## Density, volume per atom and band gap of crystals that contain oxygen

For 14 crystals that contain oxygen I have put together the density, volume per atom and band gap below. None of these numbers are measured. They come from HSEsol calculations run in the unnamed code. I should add that the mean atomic mass was not calculated in the runs. You get it from the formula alone.

```json
[
  {"crystal": "LaLuO3", "structure": "Pnma", "density (g/cm³)": 8.40, "mean atomic mass (u)": 72.4, "volume per atom (Å³)": 14.30, "band gap (eV)": 6.3},
  {"crystal": "WO3", "structure": "P4/nmm", "density (g/cm³)": 7.09, "mean atomic mass (u)": 58.0, "volume per atom (Å³)": 13.58, "band gap (eV)": 1.7},
  {"crystal": "In2O3", "structure": "R-3c", "density (g/cm³)": 7.45, "mean atomic mass (u)": 55.5, "volume per atom (Å³)": 12.38, "band gap (eV)": 2.8},
  {"crystal": "YIn3O6", "structure": "R3", "density (g/cm³)": 6.86, "mean atomic mass (u)": 52.9, "volume per atom (Å³)": 12.82, "band gap (eV)": 3.6},
  {"crystal": "Ba2ScRuO6", "structure": "Fm-3m", "density (g/cm³)": 6.60, "mean atomic mass (u)": 51.7, "volume per atom (Å³)": 13.00, "band gap (eV)": 1.7},
  {"crystal": "HfTiO4", "structure": "P2_12_12_1", "density (g/cm³)": 6.94, "mean atomic mass (u)": 48.4, "volume per atom (Å³)": 11.58, "band gap (eV)": 4.2},
  {"crystal": "Y2O3", "structure": "R-3c", "density (g/cm³)": 5.30, "mean atomic mass (u)": 45.2, "volume per atom (Å³)": 14.15, "band gap (eV)": 6.0},
  {"crystal": "TiSnO4", "structure": "P2_12_12_1", "density (g/cm³)": 5.60, "mean atomic mass (u)": 38.4, "volume per atom (Å³)": 11.40, "band gap (eV)": 4.4},
  {"crystal": "ZnGeO3", "structure": "R-3", "density (g/cm³)": 6.42, "mean atomic mass (u)": 37.2, "volume per atom (Å³)": 9.62, "band gap (eV)": 4.6},
  {"crystal": "SrTiO3", "structure": "cubic perovskite", "density (g/cm³)": 5.28, "mean atomic mass (u)": 36.7, "volume per atom (Å³)": 11.54, "band gap (eV)": 3.4},
  {"crystal": "Ca2ScRuO6", "structure": "Fm-3m", "density (g/cm³)": 4.49, "mean atomic mass (u)": 32.2, "volume per atom (Å³)": 11.92, "band gap (eV)": 1.6},
  {"crystal": "AlCuO2", "structure": "P6_3/mmc", "density (g/cm³)": 5.23, "mean atomic mass (u)": 30.6, "volume per atom (Å³)": 9.73, "band gap (eV)": 3.6},
  {"crystal": "ZrSiO4", "structure": "I4_1/amd", "density (g/cm³)": 4.74, "mean atomic mass (u)": 30.6, "volume per atom (Å³)": 10.69, "band gap (eV)": 6.5},
  {"crystal": "VO2", "structure": "rutile", "density (g/cm³)": 4.83, "mean atomic mass (u)": 27.6, "volume per atom (Å³)": 9.51, "band gap (eV)": 0.0}
]
```

LaLuO3 has the largest volume per atom in the table, at 14.30 Å³. The smallest volume per atom belongs to VO2, at 9.51 Å³. As a rough guide, the crystals whose mean atomic mass is higher are mostly also the ones whose volume per atom is larger. The tendency does not hold for In2O3 and Y2O3. Although In2O3 has a higher mean atomic mass (55.5 u against 45.2 u), its volume per atom (12.38 Å³) is smaller than that of Y2O3 (14.15 Å³). TiSnO4 and Ca2ScRuO6 go against the trend as well. The mean atomic mass of TiSnO4 is higher (38.4 u compared with 32.2 u), but its volume per atom (11.40 Å³) is smaller than that of Ca2ScRuO6 (11.92 Å³).